Here are 7 crystals that contain silicon with their band gaps. The values were calculated with PBE, using GPAW with local orbitals. Before these calculations, the structures were relaxed with PBEsol, which is a different method from the one used for the values here. Unlike the other columns, the mean atomic mass is simply worked out from the formula and is not a computed result.

| crystal | mean atomic mass (u) | band gap (eV) |
|---|---|---|
| RuSi (P2_13) | 64.6 | 0.234 |
| CoSi (CsCl type) | 43.5 | 0.000 |
| ZrTiSi4 (Amm2) | 41.9 | 0.000 |
| Si9Sn (Imm2) | 37.1 | 0.258 |
| SiO2 (P6_222) | 20.0 | 5.843 |
| SiO2 (rutile) | 20.0 | 5.128 |
| SiO2 (fluorite) | 20.0 | 1.921 |

Among the 3 crystals that contain oxygen, the band gap averages 4.297 eV, while the other crystals average 0.123 eV. On the whole, the band gap goes down as the mean atomic mass goes up: where the mean atomic mass is higher, the band gap is mostly smaller. The tendency does not hold for RuSi and ZrTiSi4. Although RuSi has a higher mean atomic mass (64.6 u against 41.9 u), its band gap (0.234 eV) is larger than that of ZrTiSi4 (0.000 eV).